## Crystals that contain niobium: density of states near the Fermi level and mean nearest-neighbour distance

The values in the following table are the density of states near the Fermi level and mean nearest-neighbour distance of 17 crystals that contain niobium. I obtained them from PBE calculations carried out in SIESTA.

```
crystal       structure  DOS within 0.2 eV of the Fermi level (states/eV per atom)  mean nearest-neighbour distance (Å)
SrNbO3           P4/mbm                                                      0.260                               2.1774
NbWC2              R-3m                                                      0.428                               2.2071
TiTaNbC3           P3m1                                                      0.318                               2.2112
Ta2NbN3              Cm                                                      0.048                               2.2330
TaNbC2            P-3m1                                                      0.444                               2.2416
Nb2AlC         P6_3/mmc                                                      0.407                               2.3628
Ta2NbMoP4            Pm                                                      0.324                               2.4835
NbCo6W            P-6m2                                                      1.016                               2.4929
Hf2NbVSi4          Pmmm                                                      0.563                               2.6101
HfTaNb2Si4         Pmm2                                                      0.449                               2.6337
TaNbSe8            P422                                                      0.270                               2.6499
Nb3Zn              Pmm2                                                      1.023                               2.6906
NbOs2       cubic Laves                                                      1.039                               2.7270
Ta3Nb3Sn2           R32                                                      1.303                               2.7428
NbRu             P4/mmm                                                      1.216                               2.7600
Nb2RuMo          P4/mmm                                                      0.469                               2.7712
Nb3W2              Fmmm                                                      0.826                               2.7740
```

I find the highest density of states near the Fermi level for Ta3Nb3Sn2 and the lowest for Ta2NbN3, at 1.303 states/eV per atom and 0.048 states/eV per atom respectively. Where one crystal has a larger mean nearest-neighbour distance than another, its density of states near the Fermi level is usually higher too.

The tendency does not hold for TaNbSe8 and TaNbC2: with 2.6499 Å the mean nearest-neighbour distance of TaNbSe8 is larger than the 2.2416 Å of TaNbC2, while the density of states near the Fermi level of TaNbSe8, 0.270 states/eV per atom, is lower than that of TaNbC2, 0.444 states/eV per atom. A near match in mean nearest-neighbour distance (2.7600 Å for NbRu, 2.7712 Å for Nb2RuMo) does not bring a match in density of states near the Fermi level, which is 1.216 states/eV per atom and 0.469 states/eV per atom respectively.